**Computed heat capacity at 300 K, transverse speed of sound and band gap across crystals that contain magnesium**

For 12 crystals that contain magnesium, we calculated heat capacity at 300 K, transverse speed of sound and band gap with PBEsol, using VASP. The results are given in the following table.

```
crystal	structure	isobaric heat capacity at 300 K (J/(K·mol of atoms))	transverse speed of sound (km/s)	band gap (eV)
MgNi3C	Pm-3m	21.60	3.130	0.0
Mg4GePb	P4/mmm	24.02	2.693	0.0
Li2MgAg3	P-3m1	24.07	1.670	0.0
SrMg2	P6_3/mmc	25.16	2.659	0.0
Mg2Sn	antifluorite	24.11	2.820	0.0
MgHgTe2	P-4m2	24.02	1.462	0.6
MgPbSe2	R-3m	24.85	2.150	0.6
MgTiS3	R-3	22.79	3.397	0.8
NaMgSb	P4/nmm	24.53	2.168	1.0
Li2MgZnAs2	P-4m2	22.89	3.212	1.0
MgZnO2	I4_1/amd	20.54	4.220	1.9
KMgH3	cubic perovskite	14.74	4.384	2.4
```

There is a general tendency for the heat capacity at 300 K to be lower in crystals whose transverse speed of sound is higher. An exception is found in SrMg2 and MgHgTe2. The transverse speed of sound is 2.659 km/s for SrMg2 and 1.462 km/s for MgHgTe2, so SrMg2 has the higher transverse speed of sound, while its heat capacity at 300 K, 25.16 J/(K·mol of atoms), is higher than that of MgHgTe2, 24.02 J/(K·mol of atoms).

A further exception appears for NaMgSb and Li2MgAg3. Here NaMgSb has a higher transverse speed of sound, 2.168 km/s compared with 1.670 km/s, but a heat capacity at 300 K that is higher, 24.53 J/(K·mol of atoms) compared with 24.07 J/(K·mol of atoms). Among these crystals, SrMg2 has the highest heat capacity at 300 K (25.16 J/(K·mol of atoms)), while KMgH3 has the lowest (14.74 J/(K·mol of atoms)).